### Calculated gap between filled and empty levels and maximum atomic spin moment of point defects in crystals that contain hafnium

For 16 point defects in crystals that contain hafnium, we collect here the gap between filled and empty levels and maximum atomic spin moment as obtained from r2SCAN calculations carried out in VASP. The crystal structures entering these calculations had been relaxed with PBE in a prior step.

```
crystal    crystal structure                                      defect  gap between filled and empty levels (eV)  max. spin moment of an atom (μB)
HfTiO4               P-42_1m                Hf vacancy, cell of 23 atoms                                      0.00                             0.829
ZrHfSi2O8              I-4m2                  Al-doped, cell of 36 atoms                                      0.00                             0.105
HfZn2SnO6                 R3                                      25% Ag                                      0.00                             0.372
HfGe2SnO8                I-4                  Sb-doped, cell of 48 atoms                                      0.00                             0.246
HfSi3O8                   P2  Si vacancy (site 3 of 3), cell of 23 atoms                                      0.00                             0.466
Hf2VAlO8                 I-4  Hf vacancy (site 1 of 2), cell of 23 atoms                                      0.00                             0.661
HfGeO4                I4_1/a                  Sb-doped, cell of 24 atoms                                      0.32                             0.262
ZrHfO4                 P-4m2                  Sb-doped, cell of 24 atoms                                      0.49                             0.259
ZrHf2TiO8               Pmm2                   F-doped, cell of 24 atoms                                      0.51                             0.783
Ba2ZrHfO6             P4/mmm                   P-doped, cell of 30 atoms                                      0.62                             0.335
SrHfO3      cubic perovskite            O interstitial, cell of 41 atoms                                      0.66                             0.942
Hf3Si3N8                  R3  N vacancy (next to 2 Si), cell of 27 atoms                                      0.69                             0.112
ZrHf3O8                P-4m2  Hf vacancy (site 1 of 2), cell of 47 atoms                                      0.80                             0.636
HfO2                  P2_1/c                                     12.5% N                                      0.90                             0.516
Hf2SiGeO8                I-4                  Ta-doped, cell of 24 atoms                                      1.13                             0.749
Zr2HfTiO8                 Pm            H interstitial, cell of 25 atoms                                      1.77                             0.307
```

The gap between filled and empty levels does not follow the maximum atomic spin moment in any recognizable way across these crystals.